Table of formation energy, effective hole mass and mean nearest-neighbour distance for crystals of four elements

We computed the formation energy, effective hole mass and mean nearest-neighbour distance of 17 crystals of four elements at the r2SCAN level in VASP, and the table gathers the values.

| crystal | structure | formation energy (eV/atom) | hole mass (mₑ) | mean nearest-neighbour distance (Å) |
|---|---|---|---|---|
| Cr4CdCoO8 | F-43m | -2.10 | 3.72 | 2.00 |
| Zn4SiSnO8 | F-43m | -1.89 | 2.38 | 1.88 |
| TaNb2PO10 | Pm | -2.63 | 1.93 | 1.77 |
| Ba2ZrTiO6 | P4/mmm | -3.54 | 1.35 | 2.19 |
| BaSr2Zr3O9 | P4/mmm | -3.62 | 1.34 | 2.25 |
| SrAl2SnO6 | I-42m | -2.73 | 1.27 | 1.98 |
| CsAlBr2Cl2 | R3m | -1.41 | 1.08 | 2.68 |
| InCdS2Cl | P2/m | -0.75 | 1.03 | 2.57 |
| Sc2AgAsSe2 | I-4m2 | -1.13 | 0.96 | 2.60 |
| Al2InBN4 | Cm | -0.83 | 0.80 | 1.77 |
| Mg2Zn5CdO8 | Pm | -1.89 | 0.71 | 1.98 |
| HfGeSn2As4 | Cm | -0.06 | 0.70 | 2.51 |
| ZrTiSn2O6 | P4/mmm | -2.44 | 0.39 | 2.15 |
| Li2CdGeTe4 | I-42m | -0.62 | 0.37 | 2.67 |
| Mg2GeSnP4 | I-4 | -0.40 | 0.34 | 2.41 |
| Al2BAsP2 | P3m1 | -0.30 | 0.32 | 2.22 |
| GaIn5As3P3 | Cm | -0.38 | 0.11 | 2.52 |

The formation energy and the effective hole mass largely run against each other here: a higher formation energy usually comes with a smaller effective hole mass. One exception is given by InCdS2Cl and ZrTiSn2O6: the formation energy is higher for InCdS2Cl (-0.75 eV/atom) than for ZrTiSn2O6 (-2.44 eV/atom), while the effective hole mass is larger for InCdS2Cl (1.03 mₑ) than for ZrTiSn2O6 (0.39 mₑ).

Averaged over the 3 crystals that contain zirconium, the formation energy is -3.20 eV/atom. For the remaining crystals it is -1.22 eV/atom. The formation energy ranges from -3.62 eV/atom for BaSr2Zr3O9 to -0.06 eV/atom for HfGeSn2As4.